Hydrogen interstitials: calculated maximum shift of a host atom and defect formation energy

We calculated the maximum shift of a host atom and defect formation energy for 15 hydrogen interstitials and collected the results in the table below. The method was SevenNet-l3i5, and the program was SevenNet.

```
crystal	crystal structure	defect	max. shift of a host atom (Å)	defect formation energy (eV)
MgSc7	P-6m2	H interstitial, cell of 25 atoms	0.039	-1.27
MgO	rock salt	H interstitial, cell of 33 atoms	0.111	3.36
Si3Ge3N8	P-6	H interstitial, cell of 29 atoms	0.153	0.55
Zr2SiC	Pmc2_1	H interstitial, cell of 33 atoms	0.181	-0.08
SiO2	P4_2/mnm	H interstitial, cell of 25 atoms	0.183	1.74
SrSe	I4/mmm	H interstitial, +3% biaxial strain in the (001) plane, cell of 33 atoms	0.211	0.99
ZnSiO3	C2/m	H interstitial, cell of 31 atoms	0.222	0.90
YNbO4	P2/c	H interstitial, cell of 25 atoms	0.240	1.21
BiAsO4	P2_1/c	H interstitial, cell of 25 atoms	0.286	0.00
RuO2	P4_2/mnm	H interstitial, cell of 25 atoms	0.288	-0.27
MgZn4O5	Cm	H interstitial, cell of 31 atoms	0.391	0.97
GaP	zinc blende	H interstitial, cell of 33 atoms	0.448	0.69
Ga2AsP	P-4m2	H interstitial, cell of 33 atoms	0.475	0.78
ZrHf3O8	Pmm2	H interstitial, cell of 25 atoms	0.607	1.96
HfSiC2	P6_3mc	H interstitial, +0.8% biaxial strain in the (0001) plane, cell of 33 atoms	0.934	-0.57
```

The largest maximum shift of a host atom in the table belonged to the H interstitial in HfSiC2, with 0.934 Å, and the smallest to the H interstitial in MgSc7, with 0.039 Å. We looked for a trend between the maximum shift of a host atom and the defect formation energy and did not find one in this table. Each defect was neutral, and each defect energy was taken relative to the pure elements with which atoms were exchanged.